The table reports density of states near the Fermi level and work function for 10 films with (100) faces. These values were not measured but calculated, with rev-vdW-DF2 in CP2K. The crystal structures had previously been relaxed with PBE.

| crystal | crystal structure | film | DOS within 0.2 eV of the Fermi level (states/eV per atom) | work function (eV) |
|---|---|---|---|---|
| YScPb(100) | I4/mmm | 4.5 Å | 1.702 | 3.4 |
| Zr2Au(100) | I4/mmm | 5.0 Å | 1.367 | 3.9 |
| LiSc2Ga2(100) | P4/mbm | 10.3 Å | 0.997 | 3.6 |
| NbWSi4(100) | C2/m | 4.0 Å | 0.919 | 4.6 |
| TiGaSb(100) | Fdd2 | 6.7 Å | 0.891 | 4.3 |
| Ti2SiGe3(100) | C2 | 4.3 Å | 0.786 | 4.7 |
| WMoN2(100) | Imm2 | 4.3 Å | 0.680 | 4.5 |
| CaYAgGe(100) | C2/m | 11.0 Å | 0.631 | 3.0 |
| AlIn6(100) | C2/m | 17.5 Å | 0.490 | 4.1 |
| LaIrGe3(100) | I4mm | 11.2 Å | 0.362 | 4.1 |

Within this set, the density of states near the Fermi level cannot be inferred from the work function, as no clear trend connects the two. The largest work function in the table is found for Ti2SiGe3(100) (4.7 eV), and the smallest work function for CaYAgGe(100) (3.0 eV).